# Formation energy, band gap and volume per atom of crystals of four elements

The table lists the formation energy, band gap and volume per atom of 10 crystals of four elements, calculated with PBE+D3(BJ)-ATM in the unnamed code. Mean atomic masses are given for reference and follow from the formulae.

| crystal | formation energy (eV/atom) | band gap (eV) | volume per atom (Å³) | mean atomic mass (u) |
|---|---|---|---|---|
| GaTlSeS (P3m1) | −0.3523 | 0.00 | 25.787 | 96.28 |
| AlGaIn2S6 (P-6m2) | −0.7263 | 0.34 | 20.846 | 51.87 |
| AlGaIn2O6 (P-6m2) | −2.0303 | 1.75 | 11.436 | 42.23 |
| ZrTiSe2S2 (P3m1) | −1.3692 | 0.00 | 21.462 | 60.19 |
| GaAgSeS (P3m1) | −0.0344 | 0.00 | 23.683 | 72.16 |
| Ba2ZrSnO6 (P4/mmm) | −2.8420 | 2.23 | 14.598 | 58.06 |
| LaBiS2O (P4/nmm) | −1.8699 | 0.89 | 22.603 | 85.60 |
| GaCuSeS (P3m1) | −0.2205 | 0.00 | 21.294 | 61.08 |
| GaInSeS (P3m1) | −0.5553 | 0.53 | 25.375 | 73.89 |
| Ba2ZrHfO6 (P4/mmm) | −3.3925 | 3.33 | 14.774 | 64.04 |

The mean band gap is 0.25 eV over the 7 crystals that contain sulfur and 2.44 eV over the remainder. Where the band gap is larger, the formation energy is mostly lower. GaInSeS and ZrTiSe2S2 run against this: GaInSeS has the larger band gap (0.53 eV against 0.00 eV), yet its formation energy is higher, −0.5553 eV/atom against −1.3692 eV/atom.

Whether each of these crystals can actually be made is not settled by such calculations. Some are known only on paper.